For 7 crystals of space group Pmm2 that contain silver we calculated the lattice parameter c, formation energy and lattice parameter b with LDA in GPAW, and the results are in the table below. The mean atomic mass is not a calculated result. It follows directly from the formula.

```
crystal    mean atomic mass (u)  c (Å)  formation energy (eV/atom)  b (Å)
Al2Cu3Ag3                    71   4.68                      -0.095  5.423
TiAgIrMo                    111   4.80                      -0.099  4.432
In2Cu3Ag3                    93   4.84                       0.005  5.631
NbAgIrMo                    122   4.90                       0.000  4.486
TaAgIrMo                    144   4.90                       0.004  4.467
Cu3Ag3Pb2                   116   5.32                       0.159  5.766
Cu3Ag3Sb2                    95   5.42                       0.118  5.654
```

On the whole, the formation energy and the lattice parameter c go up together: a higher formation energy tends to come with a larger lattice parameter c. In2Cu3Ag3 and NbAgIrMo do not follow this. The formation energy of In2Cu3Ag3 is higher (0.005 eV/atom versus 0.000 eV/atom), but its lattice parameter c of 4.84 Å is smaller than the 4.90 Å of NbAgIrMo. The lattice parameter c ranges from 4.68 Å for Al2Cu3Ag3 up to 5.42 Å for Cu3Ag3Sb2.